### Crystals that contain magnesium: minimum direct gaps

This table gives the minimum direct gaps of 20 crystals that contain magnesium. The values come from PBE calculations run in FLEUR. The mean atomic mass follows directly from the formula of each crystal.

| crystal | structure | minimum direct gap (eV) | mean atomic mass (u) |
|---|---|---|---|
| MgB2C2 | P-3m1 | 2.858 | 14.0 |
| Mg3ZnO4 | Pm-3m | 3.181 | 25.3 |
| MgZnO2 | P4/nmm | 2.739 | 30.4 |
| SrMgF4 | P4/mmm | 5.825 | 31.3 |
| CaMgS2 | R-3m | 3.534 | 32.1 |
| MgGeO2 | C2/m | 2.584 | 32.2 |
| MgZn2N2 | P-3m1 | 0.175 | 36.6 |
| MgCdGe2O6 | R3 | 2.417 | 37.8 |
| Ba2Li2Mg2O5 | P-3m1 | 2.126 | 37.9 |
| MgHfZnSiO6 | R3 | 4.046 | 39.2 |
| Mg4Se3S | Pm-3m | 1.896 | 45.8 |
| KMgAs | P4/nmm | 1.155 | 46.1 |
| Mg2TeS | P3m1 | 1.503 | 52.1 |
| Mg2TeS | P-4m2 | 1.763 | 52.1 |
| MgZnCd2S4 | Pmmm | 0.393 | 55.3 |
| MgTe | NiAs type | 1.767 | 76.0 |
| BaMgTeS | R3m | 1.810 | 80.3 |
| MgZn2HgSe4 | Pmm2 | 0.660 | 83.9 |
| MgZnTe2 | P3m1 | 1.225 | 86.2 |
| MgPbSe2 | I4/mcm | 0.168 | 97.4 |

In most cases, the crystal with the higher mean atomic mass has the smaller minimum direct gap. Some pairs break this pattern. BaMgTeS and MgZn2N2 form an exception. The mean atomic mass of BaMgTeS is 80.3 u, against 36.6 u for MgZn2N2. The minimum direct gap of BaMgTeS is 1.810 eV, which is larger than the 0.175 eV of MgZn2N2.